For 9 crystals that contain germanium, we calculated density and volume per atom with PBE as implemented in VASP 6.6.1, and the results are collected below. The mean atomic mass simply comes from the formula and is not an output of the calculations.

```
crystal	structure	density (g/cm³)	volume per atom (Å³)	mean atomic mass (u)
AlRu2Ge	P4/mmm	9.20	13.619	75.44
Li18Si3Ge5	P3m1	2.38	15.350	22.01
Ti3Ir3Si2Ge	P-6	10.51	14.908	94.34
ZrGe3O8	Pmmm	5.65	10.702	36.43
Y2MgGeS6	P-6m2	3.27	23.713	46.71
TaGaGeC	P3m1	8.00	17.392	83.83
Si3Ge4Pb	Pm	4.93	24.483	72.75
Ge3SnSe3S	R3m	5.23	24.038	75.70
NaInGeS4	P6_3	2.63	30.503	48.38
```

As a rule, crystals with a higher mean atomic mass here also have a higher density, though not every pair follows it. The tendency does not hold for Si3Ge4Pb and ZrGe3O8. The mean atomic mass is 72.75 u for Si3Ge4Pb and 36.43 u for ZrGe3O8, while the density is 4.93 g/cm³ and 5.65 g/cm³ respectively, so the density of Si3Ge4Pb is lower. Why is Si3Ge4Pb less dense than ZrGe3O8 when its atoms are heavier? Each atom takes up more room (24.483 Å³ against 10.702 Å³), and that explains it.